# Formation energy, density and band gap of crystals that contain magnesium

I ran r2SCAN calculations in VASP for 9 crystals that contain magnesium, and the table collects their formation energy, density and band gap.

| crystal | formation energy (eV/atom) | density (g/cm³) | band gap (eV) |
|---|---|---|---|
| MgAl (Fd-3m) | 0.0983 | 2.27 | 0.00 |
| MgHgTe2 (Fd-3m) | -0.4364 | 7.19 | 0.00 |
| MgSiGeSnN4 (Pm) | -0.5134 | 4.90 | 1.27 |
| Mg3SnTe2S2 (P4/mmm) | -0.9156 | 4.38 | 0.00 |
| MgZn2S3 (P-3m1) | -0.9964 | 4.17 | 1.09 |
| MgCd3O4 (P3m1) | -1.5759 | 5.76 | 0.52 |
| MgCd3O4 (Cmmm) | -1.6413 | 7.18 | 0.45 |
| SrMgSe2 (P4/mmm) | -1.7424 | 4.25 | 1.54 |
| MgSc2N2F2 (F-43m) | -2.4921 | 3.26 | 2.66 |

As a rule, the larger the band gap, the lower the formation energy, although the trend is not strict. MgSiGeSnN4 does not fit the trend. Compared with MgCd3O4 (Cmmm), its band gap is larger (1.27 eV against 0.45 eV), while its formation energy is higher (-0.5134 eV/atom against -1.6413 eV/atom).